## The density and formation energy of crystals that contain germanium

For 7 crystals that contain germanium, the density and formation energy were calculated with rev-vdW-DF2 using VASP 6.6.1, and the results are gathered in the following table. Unlike the other columns, the mean atomic mass is not calculated but simply follows from the formula of each crystal.

```
crystal,structure,density (g/cm³),mean atomic mass (u),formation energy (eV/atom)
GeS2,P3_121,3.31,45.6,-0.341
GeSe,zinc blende,4.02,75.8,0.055
Ta3Ge2Sn3C4,P3m1,8.31,91.0,0.493
GeSe,rock salt,5.62,75.8,-0.247
Ge2As2O5,P-3m1,5.25,41.7,-0.819
Ge2Sn2Se7S,Cm,5.52,80.6,-0.231
Hf3Si3Ge2C4,P3m1,7.20,67.8,0.000
```

- Of all the crystals listed, Ta3Ge2Sn3C4 shows the highest formation energy (0.493 eV/atom), while the lowest formation energy belongs to Ge2As2O5 (-0.819 eV/atom).
- On the whole, crystals with a higher formation energy also tend to have a higher mean atomic mass, although the tendency is not without exceptions.
- An exception can be seen in GeSe (zinc blende) compared with Ge2Sn2Se7S, since GeSe (zinc blende) has a higher formation energy (0.055 eV/atom as opposed to -0.231 eV/atom) but a lower mean atomic mass (75.8 u as opposed to 80.6 u).